The table below lists the degree of spin polarisation near the Fermi level and formation energy of 6 crystals of space group R3, as calculated with PBEsol in Quantum ESPRESSO 7.5.

```
crystal,degree of spin polarisation (%),formation energy (eV/atom)
InCo4Ge3,49.42,-0.12
Co3MoGe4,12.99,-0.16
Fe2RuBiO6,87.82,-1.10
ZnCuSn2O6,99.90,-1.35
TiMnCo2O6,100.00,-1.79
Ti2MnCoO6,96.69,-2.31
```

Crystals with a higher degree of spin polarisation near the Fermi level mostly have a lower formation energy. An exception is found in InCo4Ge3 and Co3MoGe4: InCo4Ge3 has the higher degree of spin polarisation near the Fermi level of the two (49.42 % against 12.99 %), yet its formation energy is higher than that of Co3MoGe4 (−0.12 eV/atom against −0.16 eV/atom). InCo4Ge3 is found to have the highest formation energy in the table (−0.12 eV/atom), while Ti2MnCoO6 has the lowest (−2.31 eV/atom).